Calculated Fermi velocity, volume per atom and density of crystals of space group P3m1 that contain antimony

Using VASP 6.6.1, we computed the Fermi velocity, volume per atom and density of 7 crystals of space group P3m1 that contain antimony at the PBE level. The results are listed in the table.

\begin{tabular}{lrrr}
\hline
crystal & mean Fermi velocity (×10⁵ m/s) & volume per atom (Å³) & density (g/cm³) \\
\hline
CdHgSbCl & 3.63 & 35.88 & 5.441 \\
AlInSbN & 4.51 & 22.25 & 5.179 \\
InAuSb2 & 5.95 & 32.80 & 7.029 \\
PdPtSbAs & 6.08 & 19.75 & 10.472 \\
NiPdBiSb & 6.19 & 20.48 & 10.053 \\
ZnInNiSb & 7.70 & 19.80 & 7.560 \\
CdPdPtSb & 7.93 & 20.78 & 10.703 \\
\hline
\end{tabular}

Values of the density span the interval between 5.179 g/cm³, found for AlInSbN, and 10.703 g/cm³, found for CdPdPtSb. The Fermi velocity and the density are positively correlated: where the Fermi velocity is higher, the density is usually higher too.

This trend is not without exceptions. ZnInNiSb has a higher Fermi velocity than PdPtSbAs (7.70 ×10⁵ m/s against 6.08 ×10⁵ m/s), yet its density is lower (7.560 g/cm³ against 10.472 g/cm³). A mean density of 10.409 g/cm³ is found for the 3 crystals that contain palladium, and one of 6.302 g/cm³ for all others.